### Density, formation energy and mean nearest-neighbour distance of crystals of three elements

Calculations with RPBE in the unnamed code give the density, formation energy and mean nearest-neighbour distance of 16 crystals of three elements, collected in the table below. No calculation was needed for the mean atomic mass, which the formula determines.

| crystal | density (g/cm³) | formation energy (eV/atom) | mean atomic mass (u) | mean nearest-neighbour distance (Å) |
|---|---|---|---|---|
| NbBC2 (P6_3mc) | 5.00 | 0.4838 | 31.93 | 1.7811 |
| MnZnW (Ama2) | 12.42 | 0.2200 | 101.39 | 2.4170 |
| VMnZn (Ama2) | 7.06 | 0.1244 | 57.09 | 2.3340 |
| Mg3GaC (Pm-3m) | 2.90 | 0.1069 | 30.93 | 2.4131 |
| FeNi2Ir3 (P3m1) | 15.86 | 0.0672 | 124.98 | 2.5501 |
| Mg3GaP (Pm-3m) | 2.40 | −0.0475 | 34.72 | 2.6716 |
| CuRh2Mo2 (I4mm) | 10.53 | −0.0518 | 92.25 | 2.7054 |
| NbW2Mo (Pmmm) | 13.86 | −0.0751 | 139.13 | 2.7808 |
| Mg3GaN (Pm-3m) | 3.17 | −0.2957 | 31.33 | 2.3520 |
| NbV2B3 (P-3m1) | 5.80 | −0.4617 | 37.87 | 2.1940 |
| NbV2C3 (P-3m1) | 6.44 | −0.4901 | 38.47 | 2.1342 |
| Cd4SeS3 (P3m1) | 4.62 | −0.6332 | 78.10 | 2.6145 |
| ZrMoN2 (P-6m2) | 7.98 | −0.6534 | 53.80 | 2.2089 |
| TiMoN2 (P-6m2) | 7.16 | −0.7322 | 42.96 | 2.1572 |
| Zn4SeS3 (P3m1) | 4.16 | −0.7460 | 54.58 | 2.3993 |
| MgHfO3 (I4/mcm) | 6.50 | −2.6426 | 50.16 | 2.1288 |

FeNi2Ir3 tops the list for density with 15.86 g/cm³, while Mg3GaP comes last with 2.40 g/cm³. As a rule, mean atomic mass and density rise together in this table. Cd4SeS3 and TiMoN2 go against this tendency. Cd4SeS3 has the higher mean atomic mass (78.10 u against 42.96 u), yet its density is lower than that of TiMoN2: 4.62 g/cm³ compared with 7.16 g/cm³. Although the atoms of Cd4SeS3 are heavier, it is the less dense of the two, because they take up more room: 28.05 Å³ per atom against 9.97 Å³ for TiMoN2. The comparison of Zn4SeS3 with NbV2C3 runs against the trend as well. Although Zn4SeS3 has the higher mean atomic mass (54.58 u versus 38.47 u), the density of Zn4SeS3, at 4.16 g/cm³, is lower than the 6.44 g/cm³ found for NbV2C3. Despite the heavier atoms of Zn4SeS3, its density falls below that of NbV2C3. The reason is that each of its atoms takes up 21.80 Å³, compared with 9.92 Å³ for NbV2C3.